Young's modulus, elastic constant C11 and density across crystals with the rock-salt structure

For 9 crystals with the rock-salt structure, the table gives Young's modulus, elastic constant C11 and density. Everything in it was computed with optB88-vdW in CP2K 2026.2.

```
crystal  Young's modulus (GPa)  C11 (GPa)  density (g/cm³)
CdSe                      76.2     110.45            6.630
ZnS                      119.8     141.74            4.821
LuS                      125.8     285.95            8.927
TaAs                     127.0     348.59           11.514
TaSi                     190.0     385.76           10.106
ZrN                      366.7     531.53            7.120
HfC                      448.4     513.79           12.648
NbC                      482.7     645.89            7.608
VC                       513.8     638.12            5.774
```

HfC has the highest density in the table (12.648 g/cm³), and ZnS has the lowest density (4.821 g/cm³). Comparing the Young's modulus with the density across the table, there is no clear pattern.